## Calculated density and formation energy of crystals that contain antimony

For 16 crystals that contain antimony we calculated the density and formation energy with PBE, running the unnamed code, and the results are summarised below. The mean atomic mass column is derived from the formula and is not a result of the runs.

```
crystal	structure	mean atomic mass (u)	density (g/cm³)	formation energy (eV/atom)
Al3Ga2Sb2P3	R3m	55.68	3.803	-0.3156
GaIn2SbAs2	I4mm	95.16	6.476	0.0488
Cu3SbSe4	I-42m	78.54	5.573	-0.1807
SnSb7	R-3	121.38	6.598	0.1082
Sr4NbSbS8	C2/m	58.69	3.668	-1.3742
Ga4BiSb3	I4mm	106.64	6.667	0.0279
ScBSb2	Cm	74.82	5.852	-0.1690
AlIn3Sb4	P-43m	107.31	5.118	-0.1269
Ag2Au4Pd3Sb3	P3m1	140.68	10.208	0.1308
AlGa7Sb6N2	R3m	79.60	5.251	0.0936
NiOs3Sb3As5	Pm	114.11	9.959	-0.0853
InB3Sb2P2	R3m	56.59	5.086	0.2173
B6Sb2PN3	P31m	31.78	4.826	0.5153
LaSb2	Cmce	127.48	6.817	-0.8720
GaB5Sb6	Cm	71.19	5.920	0.3782
GeSnBi2Sb2S8	P2	79.24	5.074	-0.2279
```

The values give no clear sign that density and formation energy are connected in this set. The formation energy ranges from -1.3742 eV/atom for Sr4NbSbS8 to 0.5153 eV/atom for B6Sb2PN3. These calculations say nothing about whether every crystal here can be made, and some are known only on paper.